CP2K 2026.2 calculations with LDA gave the formation energy, density and volume per atom of the 10 crystals of space group Cm that contain bromine set out in the table. The mean atomic mass given in the table is simply taken from the formula of each crystal.

| crystal | formation energy (eV/atom) | mean atomic mass (u) | density (g/cm³) | volume per atom (Å³) |
|---|---|---|---|---|
| BiSbBr | -0.361 | 137 | 7.27 | 31.26 |
| CdSnI3Br | -0.925 | 115 | 5.49 | 34.87 |
| InCuI3Br | -0.749 | 106 | 5.80 | 30.50 |
| GaCuI3Br | -0.682 | 99 | 5.79 | 28.38 |
| ScCuI3Br | -1.312 | 95 | 5.28 | 29.83 |
| AlCuI3Br | -0.853 | 92 | 5.36 | 28.48 |
| Mg4I5Br3 | -1.542 | 81 | 4.46 | 30.16 |
| ZnCdBr2Cl2 | -1.218 | 68 | 4.76 | 23.76 |
| Ti2As3P2Br3 | -0.582 | 62 | 4.86 | 21.24 |
| AlCuBr2Cl2 | -1.205 | 54 | 4.04 | 21.99 |

Taken across the table, the crystals with the higher density mostly show the higher mean atomic mass too. It does not hold for Ti2As3P2Br3 against Mg4I5Br3: density 4.86 g/cm³ against 4.46 g/cm³, but mean atomic mass 62 u against 81 u, so the mean atomic mass of Ti2As3P2Br3 is lower. Why is Mg4I5Br3 less dense than Ti2As3P2Br3 when its atoms are heavier? Its volume per atom is 30.16 Å³, against 21.24 Å³, and that more than cancels the extra mass. With just one element replaced by the next in its group, the density goes up step by step: AlCuI3Br 5.36 g/cm³, GaCuI3Br 5.79 g/cm³, InCuI3Br 5.80 g/cm³. These results do not establish that each crystal can be made. Some have only ever been proposed on paper.